**Results for point defects in crystals that contain indium: distance to the site's neighbours and change in volume per atom**

Listed below are 6 point defects in crystals that contain indium together with their distance to the site's neighbours and change in volume per atom. Each value comes from a calculation with SOGGA in VASP.

```
crystal     crystal structure                      defect  mean distance to neighbours (Å)  change in volume (%)
InSb              zinc blende  Pd-doped, cell of 32 atoms                           2.5418                  -2.5
InCuSe2                 I-42d  Ca-doped, cell of 32 atoms                           2.7759                   4.2
In2CuAsSe2              I-4m2  Br-doped, cell of 30 atoms                           2.7847                   2.0
InNi                CsCl type  Pb-doped, cell of 32 atoms                           2.6992                   0.8
CuInS2                  I-42d                      25% Cd                           2.5195                   6.5
In8As5N3                I-4m2  Si-doped, cell of 32 atoms                           2.5717                  -0.4
```

The distance to the site's neighbours does not follow the change in volume per atom in any clear way across this set. The largest change in volume per atom in the table belongs to CuInS2 with 25% Cd (6.5 %), and the smallest belongs to Pd-doped InSb (-2.5 %).